Table of change in volume per atom, density of states near the Fermi level and distance to the site's neighbours for point defects in crystals that contain oxygen

The values below were calculated, not measured. They cover change in volume per atom, density of states near the Fermi level and distance to the site's neighbours for 9 point defects in crystals that contain oxygen and were obtained with r2SCAN in VASP.

```
crystal,crystal structure,defect,change in volume (%),DOS within 0.4 eV of the Fermi level (states/eV per atom),mean distance to neighbours (Å)
CdO,rock salt,6.25% In,0.45,0.04,2.2374
Ag5Pb2O6,P-31m,"Sn-doped, cell of 26 atoms",-1.76,0.11,2.1056
WO2,rutile,12.5% N,1.22,0.33,1.9370
KSrNbPO6,F-43m,"Ta-doped, cell of 40 atoms",0.15,0.39,2.0181
CoPtO2,R-3m,"Se-doped, cell of 28 atoms",3.86,0.42,2.0234
IrO2,P4_2/mnm,"Al-doped, cell of 24 atoms",-2.07,0.45,1.9145
La2BiO2,I4/mmm,25% C,10.78,0.50,2.3756
ZnCuO2,P3m1,25% Ga,0.88,0.53,1.8734
CaRuO3,P6_322,"Y-doped, cell of 30 atoms",-0.78,0.57,2.2949
```

Of the crystals listed, La2BiO2 with 25% C had the largest change in volume per atom, 10.78 %, and Al-doped IrO2 the smallest change in volume per atom, -2.07 %. Sorting by distance to the site's neighbours gave no clear order in change in volume per atom.